## Distance to the site's neighbours and change in volume per atom of point defects in crystals that contain oxygen

Listed are 15 point defects in crystals that contain oxygen with their distance to the site's neighbours and change in volume per atom, all computed at the SevenNet-0 level in SevenNet 0.13.0.

```
crystal    crystal structure                                                             defect  mean distance to neighbours (Å)  change in volume (%)
MgTi2MnO6                 R3                                         Sb-doped, cell of 40 atoms                            2.033                 1.569
ZrTiO4                Pmc2_1                                                            12.5% P                            2.545                -7.595
Sr2ZrRuO6               I4/m                                                            16.7% F                            2.293                 3.155
SnSiO4               P-42_1m                                                            6.25% N                            2.063                 1.472
BaSrTi2O6               P4mm                                         Fe-doped, cell of 30 atoms                            2.040                -0.646
GeO2                P4_2/mnm                                         Bi-doped, cell of 24 atoms                            2.138                 7.061
SrTiO3                P4/mmm  Bi-doped, +1% biaxial strain in the (001) plane, cell of 30 atoms                            2.779                -0.523
Al4CO4                Cmc2_1                                                           3.12% Pb                            2.298                 1.240
KO                     P-62m                                          N-doped, cell of 36 atoms                            1.333                 2.445
Sr2HfRuO6               I4/m                                          K-doped, cell of 30 atoms                            2.909                -0.011
HfO2                I4_1/amd                                         Sc-doped, cell of 30 atoms                            2.124                 0.135
ZrHf3O8                 Amm2                                          F-doped, cell of 24 atoms                            2.129                 0.259
ZnSiO3                  Imm2                                                           16.7% Al                            1.813                 0.041
SnO2                  rutile                                                           12.5% Se                            2.560                17.298
SiGeO4                  Cmmm                       25% N, +2% biaxial strain in the (001) plane                            1.877                 1.364
```

In this table, the change in volume per atom does not follow the distance to the site's neighbours in any clear way. ZrTiO4 with 12.5% P and SnO2 with 12.5% Se have nearly the same distance to the site's neighbours (2.545 Å and 2.560 Å) but clearly different change in volume per atom (-7.595 % and 17.298 %).

The change in volume per atom ranges from -7.595 % for ZrTiO4 with 12.5% P to 17.298 % for SnO2 with 12.5% Se. The 4 crystals that contain titanium have a mean change in volume per atom of -1.799 %, the others one of 3.133 %.